For 10 crystals that contain iridium the mean nearest-neighbour distance, density and density of states near the Fermi level were computed with rev-vdW-DF2, using VASP, and the results are listed below. The average atomic mass is just a consequence of the composition, so it is not an output of the calculations.

```
crystal	mean nearest-neighbour distance (Å)	density (g/cm³)	DOS within 0.2 eV of the Fermi level (states/eV per atom)	mean atomic mass (u)
Al3NiCuIr (P4mm)	2.542	8.490	0.24	66
NiIrSi2 (Pmc2_1)	2.339	9.586	0.34	77
NiIrSiGe (Pm)	2.367	10.367	0.36	88
AlIr3Pb2I2 (Imm2)	2.771	10.803	0.50	159
IrO2 (rutile)	1.971	11.465	0.51	75
CoIrAs2O6 (P4mm)	1.980	7.148	0.51	50
MgIrAs2 (R3m)	2.420	6.432	0.54	92
Nb3Ir3Si2GeSn (Pm)	2.506	10.489	0.66	110
IrRu (WC type)	2.678	17.462	0.91	147
IrRu2 (CdI2 type)	2.655	15.788	0.95	131
```

The mean nearest-neighbour distance is largest for AlIr3Pb2I2, with 2.771 Å, and smallest for IrO2, with 1.971 Å. On the whole, the mean atomic mass rises along with the mean nearest-neighbour distance: where the mean nearest-neighbour distance is larger, the mean atomic mass is usually higher too. Al3NiCuIr and NiIrSiGe are a case where the trend breaks. Although Al3NiCuIr has the larger mean nearest-neighbour distance, at 2.542 Å versus 2.367 Å, its mean atomic mass is lower, at 66 u versus 88 u.

One caveat: whether all of these crystals can be made is not something this kind of calculation answers, and some exist only on paper.